For 7 crystals that contain iridium, the bulk modulus, Fermi velocity, density of states near the Fermi level and elastic constant C33 were calculated in VASP at the PBE level and are listed below.

```
crystal   structure  bulk modulus (GPa)  mean Fermi velocity (×10⁵ m/s)  DOS within 0.2 eV of the Fermi level (states/eV per atom)  C33 (GPa)
MnIr         P4/mmm              273.82                             4.9                                                       1.00        451
AlAgPtIr       P4mm              162.34                             4.7                                                       0.66        171
CuIr         P4/mmm              227.67                             3.3                                                       1.58        236
Co2Ir     CdI2 type              237.03                             3.1                                                       1.33        411
TaCo2Ir      P4/mmm              270.67                             3.0                                                       0.84        404
AlCo2Ir      P4/mmm              199.76                             2.8                                                       0.93        252
TiAlIr         P3m1              161.87                             2.5                                                       1.05        318
```

The highest elastic constant C33 in the table belongs to MnIr (451 GPa), the lowest to AlAgPtIr (171 GPa). By and large, elastic constant C33 increases along with bulk modulus across these crystals. One exception: CuIr has the higher bulk modulus (227.67 GPa against 161.87 GPa for TiAlIr), yet its elastic constant C33 (236 GPa) is lower than that of TiAlIr (318 GPa). For AlAgPtIr and TiAlIr, bulk modulus is almost identical at 162.34 GPa and 161.87 GPa, whereas elastic constant C33 differs clearly, at 171 GPa and 318 GPa.